### Results for crystals of space group R3m that contain phosphorus: band gaps

Using GPAW at the RPBE level, the band gaps were computed for 11 crystals of space group R3m that contain phosphorus, and the table below reports them. A prior relaxation with PBE provided the crystal structures on which these calculations are based. While the other values are calculated, the mean atomic mass is simply obtained from the chemical formula.

```
crystal    band gap (eV)  mean atomic mass (u)
Zr2Co2SbP          1.064                    76
Ga2SbP             0.000                    73
GaInAsP            0.292                    73
GaInP2             0.671                    62
Ga5As2P3           0.943                    59
Ga5As2PN2          0.000                    56
Al2SbP             0.430                    52
GaCuPCl            1.466                    50
BSbP2              0.000                    49
AlBP2              0.643                    25
Al2PN              0.000                    25
```

In this table, band gap and mean atomic mass show no clear relation to each other.